### Crystals of space group P4/mmm, elastic constant C13, density and maximum zone-centre phonon frequency without LO shift from calculation

This table gives elastic constant C13, density and maximum zone-centre phonon frequency without LO shift for 8 crystals of space group P4/mmm, all values calculated with PET-MAD-S 1.6 in UPET.

| crystal | C13 (GPa) | density (g/cm³) | max. phonon at Γ, no LO shift (cm⁻¹) |
|---|---|---|---|
| NbRu2Mo | 177.1 | 10.7 | 233 |
| TiNbCN | 100.1 | 6.6 | 541 |
| ZrHfSi2 | 27.1 | 7.1 | 378 |
| NaCuBr2 | 23.4 | 4.6 | 220 |
| InTlBi2 | 20.1 | 9.9 | 81 |
| NaCuI2 | 19.4 | 5.1 | 194 |
| MoTeS6 | 12.9 | 3.0 | 405 |
| Rb2CdPbBr6 | 8.1 | 4.3 | 172 |

In most cases the elastic constant C13 is higher where the density is higher. The tendency does not hold for InTlBi2 and TiNbCN: the density of InTlBi2 is higher (9.9 g/cm³ against 6.6 g/cm³), while its elastic constant C13 is lower (20.1 GPa against 100.1 GPa). Of the crystals listed, NbRu2Mo has the highest elastic constant C13 (177.1 GPa) and Rb2CdPbBr6 the lowest elastic constant C13 (8.1 GPa).